In this round I calculated elastic constant C44, shear modulus and Poisson's ratio for 13 crystals of three elements using SevenNet 0.13.0 with SevenNet-0, and I list the values here. Unlike the other columns, the mean atomic mass needs no calculation beyond the formula.

```
crystal,structure,mean atomic mass (u),C44 (GPa),shear modulus (GPa),Poisson's ratio
Li6Ga5Cd,P3m1,41.89,4,4.5,0.4372
Cd3PbSe4,R3m,107.54,6,8.8,0.3937
ZnCd3Se4,P-43m,89.81,19,13.5,0.3671
LiTaTe2,P6_3/mmc,110.77,19,18.5,0.3367
TiPtGe,half-Heusler,105.19,27,21.7,0.4267
NaInF4,R-3m,35.63,28,21.8,0.3327
VMnSb2,P-3m1,87.35,62,23.3,0.3760
Eu3GaO,Pm-3m,108.32,23,26.7,0.3052
GaAgO2,R-3m,52.40,14,39.3,0.3603
TiMoSi,P-62m,57.30,58,47.6,0.3705
Zr2TeC,P6_3/mmc,80.51,72,66.2,0.2756
Mg3ZnO4,Pm-3m,25.29,96,81.5,0.2690
ErTaC2,R-3m,93.06,113,100.3,0.2800
```

I find the highest Poisson's ratio for Li6Ga5Cd, at 0.4372, and the lowest Poisson's ratio for Mg3ZnO4, at 0.2690. As far as I can see, the shear modulus tends to run against the Poisson's ratio: where the Poisson's ratio is higher, the shear modulus is usually lower. I note an exception in TiMoSi compared with NaInF4: its Poisson's ratio is higher (0.3705 versus 0.3327), while its shear modulus is higher (47.6 GPa versus 21.8 GPa). I see a further case with VMnSb2 and LiTaTe2: VMnSb2 has the higher Poisson's ratio (0.3760, compared with 0.3367 for LiTaTe2), but its shear modulus is higher, at 23.3 GPa against 18.5 GPa.